Point defects in crystals that contain nitrogen compared by distance to the site's neighbours, change in volume per atom and density of states near the Fermi level

The table below lists the distance to the site's neighbours, change in volume per atom and density of states near the Fermi level of 17 point defects in crystals that contain nitrogen. I calculated all values with PBEsol in VASP 6.6.1.

| crystal | crystal structure | defect | mean distance to neighbours (Å) | change in volume (%) | DOS within 0.4 eV of the Fermi level (states/eV per atom) |
|---|---|---|---|---|---|
| V2N | P-31m | C-doped, cell of 27 atoms | 1.988 | 0.4 | 0.57 |
| HfTi3N2 | Amm2 | 16.7% Sn | 2.411 | 4.0 | 0.54 |
| TaNbCN | P3m1 | 11.1% Se | 2.429 | 3.5 | 0.48 |
| Nb2CN | Imm2 | 12.5% S | 2.365 | 2.6 | 0.48 |
| TiNbN2 | I4_1/amd | 25% Ta | 2.148 | 0.0 | 0.45 |
| Nb2Cr2CN | P4mm | W-doped, cell of 24 atoms | 2.160 | −0.7 | 0.44 |
| TaW2N3 | R32 | Bi-doped, +2% biaxial strain in the (0001) plane, cell of 24 atoms | 2.422 | 3.1 | 0.43 |
| Hf5CN4 | Immm | 25% Cl | 2.957 | 29.0 | 0.41 |
| Ta4CN | P-3m1 | S-doped, cell of 24 atoms | 2.306 | 2.7 | 0.41 |
| HfTi3N4 | Cmmm | 6.25% O | 2.236 | 0.2 | 0.40 |
| HfTi2N3 | P-3m1 | 12.5% Mo | 2.181 | 0.4 | 0.37 |
| ZrN | rock salt | F-doped, cell of 32 atoms | 2.462 | 1.2 | 0.33 |
| Nb3VN4 | P-6m2 | 6.25% C | 2.173 | 0.3 | 0.32 |
| YIn3N4 | Pm-3m | C-doped, cell of 32 atoms | 2.365 | 0.6 | 0.27 |
| In2AsN | P-4m2 | 25% Si | 2.551 | 7.4 | 0.25 |
| Hf4C3N | Pm-3m | 12.5% Y | 2.370 | 2.8 | 0.16 |
| B6AsP2N3 | Cm | Ge-doped, cell of 24 atoms | 1.976 | 1.0 | 0.05 |

The largest distance to the site's neighbours in the table belongs to Hf5CN4 with 25% Cl, at 2.957 Å, and the smallest to Ge-doped B6AsP2N3, at 1.976 Å. Crystals with a larger change in volume per atom mostly turn out to have a larger distance to the site's neighbours as well. The tendency does not hold for Ge-doped B6AsP2N3 compared with HfTi3N4 with 6.25% O. Although the change in volume per atom of Ge-doped B6AsP2N3 is larger (1.0 % against 0.2 %), its distance to the site's neighbours, 1.976 Å, is smaller than the 2.236 Å of HfTi3N4 with 6.25% O.